This memo reports the density, mean nearest-neighbour distance and band gap of 6 crystals that contain bromine. All values were calculated with r2SCAN using VASP 6.6.1.

```
crystal    structure  density (g/cm³)  mean nearest-neighbour distance (Å)  band gap (eV)
Ca4IBr7           Cm              3.4                                2.914            4.5
TiBr2       fluorite              4.6                                2.897            1.7
AgBr     zinc blende              5.1                                2.702            1.5
K2PbBr6       P4/mnc              4.1                                2.888            1.0
CuBr     zinc blende              5.3                                2.450            0.9
AuBr     zinc blende              7.8                                2.677            0.0
```

The largest mean nearest-neighbour distance in the table belongs to Ca4IBr7 (2.914 Å). The smallest belongs to CuBr (2.450 Å). As a rule, though not without exceptions, the crystals with the higher density are those with the smaller mean nearest-neighbour distance. One exception is TiBr2, compared with K2PbBr6. Although the density of TiBr2 is higher (4.6 g/cm³ against 4.1 g/cm³), its mean nearest-neighbour distance (2.897 Å) is larger than that of K2PbBr6 (2.888 Å). No monotonic trend in mean nearest-neighbour distance is seen down the group in the series CuBr 2.450 Å, AgBr 2.702 Å, AuBr 2.677 Å.